# Table of crystals that contain cadmium: elastic constant C11, minimum direct gap and elastic constant C44

With rev-vdW-DF2 in CP2K, the elastic constant C11, minimum direct gap and elastic constant C44 were calculated for 9 crystals that contain cadmium. The results are listed in the table.

```
crystal	C11 (GPa)	minimum direct gap (eV)	C44 (GPa)
Zn3CdS4 (P-43m)	87.2	1.55	28
Cd2Bi2Se5 (P-3m1)	86.2	0.24	24
Cd2SeS (P-4m2)	75.9	0.57	21
CdTe (zinc blende)	46.6	0.48	17
ZnCd3Se3S (R3m)	78.2	0.56	14
ZnCd3Te4 (P3m1)	57.6	0.43	12
CdCl2 (R-3m)	53.2	3.21	7
CdBr2 (R-3m)	47.4	2.65	6
CdI2 (R-3m)	41.1	2.11	5
```

The elastic constant C11 and the elastic constant C44 tend to rise together. A higher elastic constant C11 is mostly found with a higher elastic constant C44. ZnCd3Te4 is an exception. Its elastic constant C11 is higher than that of CdTe (57.6 GPa against 46.6 GPa). Yet its elastic constant C44, 12 GPa, is lower than that of CdTe, 17 GPa. A steady fall in elastic constant C44 is seen down the group: CdCl2 7 GPa, CdBr2 6 GPa, CdI2 5 GPa. Only one element is changed. Of these crystals, 3 contain sulfur. Their mean elastic constant C44 is 21 GPa. For the others, it is 12 GPa.